### Results for crystals of three elements: band gap, effective hole mass and effective electron mass

For 13 crystals of three elements we calculated band gap, effective hole mass and effective electron mass with LDA, using GPAW, and collected the results in the table. The geometries were taken from an earlier relaxation with PBE. Mean atomic masses are listed for reference. They follow from the formula alone.

```
crystal          band gap (eV)  hole mass (mₑ)  electron mass (mₑ)  mean atomic mass (u)
Na6BrCl5 (Cmmm)            4.4             1.3               0.369                 32.92
InPS4 (I-4)                2.1             0.9               0.405                 45.67
Mg2TeS (P-4m2)             1.5             0.6               0.225                 52.07
Si2P2O (Cmc2_1)            1.5             0.9               0.482                 26.82
TiSn3O8 (Immm)             1.4             1.7               0.292                 44.33
HfGeO4 (Cmmm)              1.3             1.7               0.318                 52.52
Zn5BeO6 (P31m)             1.2             0.6               0.204                 35.99
MgSnP2 (I-42d)             1.0             0.2               0.103                 51.24
Ga2TeS2 (P1)               0.9             0.9               0.199                 66.23
AlAgSe2 (I-42d)            0.9             0.3               0.107                 73.20
Ga8As3P5 (Pm)              0.8             0.1               0.070                 58.59
TaNbS5 (Cm)                0.5             1.0               0.582                 62.02
Al4PN3 (Pm)                0.5             0.4               0.248                 22.62
```

Crystals with a larger effective hole mass mostly have a larger effective electron mass as well. TiSn3O8 and Si2P2O go against this. The effective hole mass is 1.7 mₑ for TiSn3O8 and 0.9 mₑ for Si2P2O, while the effective electron mass is 0.292 mₑ for TiSn3O8 and 0.482 mₑ for Si2P2O, so TiSn3O8 has the smaller effective electron mass despite its larger effective hole mass.

Another case that does not fit is Ga2TeS2 compared with Al4PN3. With 0.9 mₑ, Ga2TeS2 has a larger effective hole mass than Al4PN3 with 0.4 mₑ, and still the effective electron mass of Ga2TeS2 (0.199 mₑ) is smaller than that of Al4PN3 (0.248 mₑ). The largest effective electron mass in the table belongs to TaNbS5, at 0.582 mₑ. At the other end is Ga8As3P5, with 0.070 mₑ.